Computed ionisation energy, band gap and electron affinity of films with (001) faces

The data set covers 10 films with (001) faces. For each crystal it gives ionisation energy, band gap and electron affinity, calculated with PBEsol using CP2K 2026.2. Geometries were taken from an r2SCAN relaxation done beforehand.

```
crystal	crystal structure	film	ionisation energy (eV)	band gap (eV)	electron affinity (eV)
BiPO4(001)	Cmcm	7.2 Å	7.089	4.1	3.0
YNbO4(001)	P2/c	5.3 Å	7.398	4.1	3.3
SrZrO3(001)	Pnma	8.6 Å	5.761	3.5	2.2
MgHf2O5(001)	Cmcm	5.2 Å	5.482	3.3	2.2
BaTeO3(001)	P2_1/m	13.5 Å	5.049	2.6	2.5
LuAgSe2(001)	P2_12_12_1	6.7 Å	6.185	2.3	3.9
Si3Ge2(001)	C2/m	10.7 Å, H-capped	4.876	1.2	3.7
SiGeO4(001)	P-42_1m	11.2 Å	6.468	1.0	5.5
RuS2(001)	Pa-3	8.4 Å	5.104	0.8	4.3
OsS2(001)	Pa-3	5.6 Å	4.724	0.7	4.1
```

Crystals with a larger electron affinity mostly have a smaller band gap. BiPO4(001) and MgHf2O5(001) are one exception to this. The electron affinity of BiPO4(001) is larger (3.0 eV against 2.2 eV). Its band gap is larger (4.1 eV against 3.3 eV). A further case runs against the tendency. For YNbO4(001), the electron affinity is 3.3 eV, and for BaTeO3(001) it is 2.5 eV. The band gap of YNbO4(001) is larger, at 4.1 eV compared to 2.6 eV for BaTeO3(001).